Each of the 8 zinc-doped crystals that contain silicon in the table was calculated with PBEsol using the unnamed code, and the columns give their change in volume per atom and distance to the site's neighbours.

```
crystal      crystal structure                      defect  change in volume (%)  mean distance to neighbours (Å)
SiC                       P3m1  Zn-doped, cell of 40 atoms                  0.96                             2.03
SiB3                      Imma  Zn-doped, cell of 64 atoms                  1.56                             2.07
Si                        Cmcm  Zn-doped, cell of 60 atoms                 -0.05                             2.40
Co2NiSi6                I4/mmm  Zn-doped, cell of 36 atoms                  0.69                             2.40
NiIr2RuSi8                Cmmm  Zn-doped, cell of 24 atoms                  0.60                             2.51
CuAgHgSiSe4                I-4  Zn-doped, cell of 32 atoms                 -1.41                             2.53
VMo4Si2Ge               I4/mcm  Zn-doped, cell of 32 atoms                 -0.24                             2.60
W2MoSi4Ge2                  Cm  Zn-doped, cell of 27 atoms                  0.47                             2.65
```

- The distance to the site's neighbours ranges from 2.03 Å for Zn-doped SiC to 2.65 Å for Zn-doped W2MoSi4Ge2.
- On the whole, the distance to the site's neighbours is smaller where the change in volume per atom is larger.
- An exception is found in Zn-doped W2MoSi4Ge2 and Zn-doped CuAgHgSiSe4, where the crystal with the larger change in volume per atom, Zn-doped W2MoSi4Ge2 (0.47 % against -1.41 %), has the larger distance to the site's neighbours, 2.65 Å against 2.53 Å.